**Volume per atom, density and maximum zone-centre phonon frequency without LO shift of crystals that contain lead**

Here we look at 12 crystals that contain lead. Their volume per atom, density and maximum zone-centre phonon frequency without LO shift were calculated in UPET with PET-MAD-S 1.6, and the table below shows the results.

```
crystal              volume per atom (Å³)  density (g/cm³)  max. phonon at Γ, no LO shift (cm⁻¹)
Hg3Pb2Se5 (I-4m2)                  33.383            7.019                                 162.7
Cd5Pb3Te8 (Cm)                     35.980            6.359                                 164.8
Ca2Sn5Pb (Pmmm)                    27.152            6.734                                 175.9
Pb5Se4S (Immm)                     29.019            7.919                                 183.2
Cs2Pb2Br3Cl3 (Pmmm)                39.193            4.348                                 218.1
Cu2HgPbS4 (I-42m)                  22.193            6.202                                 296.9
SiSn3Pb (R3m)                      33.276            5.902                                 314.4
CaAl4PbTe8 (P422)                  32.272            5.057                                 364.4
AlPb2PS6 (Fm-3m)                   20.238            5.454                                 368.6
Si3Pb2 (Cm)                        27.789            5.960                                 459.5
K2PbClF6 (Fm-3m)                   21.204            3.405                                 496.0
HfSiGePbO8 (P-1)                   10.834            7.847                                 821.0
```

If you plot the volume per atom against the maximum zone-centre phonon frequency without LO shift, most points follow a falling trend, so a higher maximum zone-centre phonon frequency without LO shift usually means a smaller volume per atom. Contrary to this tendency, SiSn3Pb has a higher maximum zone-centre phonon frequency without LO shift than Ca2Sn5Pb (314.4 cm⁻¹ against 175.9 cm⁻¹), while its volume per atom is larger (33.276 Å³ against 27.152 Å³). You will find one more exception when you look at Cs2Pb2Br3Cl3 and Hg3Pb2Se5: the maximum zone-centre phonon frequency without LO shift of Cs2Pb2Br3Cl3 is higher, 218.1 cm⁻¹ against 162.7 cm⁻¹, while its volume per atom is still larger, 39.193 Å³ compared with 33.383 Å³. For the 3 crystals in the table that contain silicon, the maximum zone-centre phonon frequency without LO shift averages 531.6 cm⁻¹. The other crystals have a mean maximum zone-centre phonon frequency without LO shift of 270.1 cm⁻¹.